Crystals of three elements and their minimum optical phonon frequency and net spin moment per atom

The following table gives the minimum optical phonon frequency and net spin moment per atom for 10 crystals of three elements. Every entry is the result of an r2SCAN calculation performed with the unnamed code.

| crystal | min. optical phonon at Γ (cm⁻¹) | net moment per atom (μB) |
|---|---|---|
| Li2MnN2 (P-3m1) | 327 | 0.60 |
| Li2CuO2 (Immm) | 242 | 0.20 |
| NiCuO2 (R-3m) | 148 | 0.25 |
| MnCo5Ni2 (I4/mmm) | 124 | 1.76 |
| CoSO4 (Cmcm) | 114 | 0.50 |
| NiWO4 (P2/c) | 96 | 0.33 |
| Co3Ni2Pt (I4_1/amd) | 91 | 1.27 |
| ZnCuO2 (P3m1) | 79 | 0.25 |
| Cu6SiO8 (F-43m) | -42 | 0.40 |
| TiCrO3 (R3c) | -965 | 0.00 |

The highest minimum optical phonon frequency in the table belongs to Li2MnN2 and the lowest to TiCrO3. I have looked for a pattern linking minimum optical phonon frequency and net spin moment per atom in these data and found none that is clear.

Following common practice, I write imaginary phonon frequencies with a minus sign. Whenever the table contains such a value, the structure cannot be stable in this arrangement.